## Computed effective electron mass and minimum direct gap in crystals of three elements

For this exercise I calculated the effective electron mass and minimum direct gap of 11 crystals of three elements with r2SCAN+D3(BJ), running VASP 6.6.1, and collected the results in the table below. For the structures themselves I relied on a prior relaxation with PBE. The formula alone fixes the mean atomic mass, so this column does not depend on the calculations.

| crystal | electron mass (mₑ) | minimum direct gap (eV) | mean atomic mass (u) |
|---|---|---|---|
| Li4AgCl5 (R-3m) | 0.8 | 3.916 | 31.3 |
| Ag2CO3 (C2/c) | 0.9 | 1.929 | 46.0 |
| Ga5As4P (R3m) | 0.1 | 0.811 | 67.9 |
| Rb5NaSe3 (P-62m) | 0.3 | 1.503 | 76.4 |
| Rb5CuSe3 (P-62m) | 0.3 | 0.684 | 80.9 |
| Rb5AgSe3 (P-62m) | 0.3 | 1.304 | 85.8 |
| CsSrBr3 (Pnma) | 0.4 | 5.214 | 92.0 |
| Rb5AuSe3 (P-62m) | 0.3 | 1.017 | 95.7 |
| Zn6HgTe7 (R3m) | 0.1 | 0.819 | 106.1 |
| RbAu3O2 (P-3m1) | 1.2 | 2.194 | 118.1 |
| Cd6HgTe7 (R3m) | 0.1 | 0.596 | 126.3 |

As a rule, where the minimum direct gap is larger, the effective electron mass is larger too. Not every pair fits. The effective electron mass of CsSrBr3 is smaller than that of Ag2CO3 (0.4 mₑ against 0.9 mₑ), although the minimum direct gap of CsSrBr3 is larger (5.214 eV against 1.929 eV). Of all entries, CsSrBr3 has the largest minimum direct gap, at 5.214 eV, and Cd6HgTe7 the smallest, at 0.596 eV.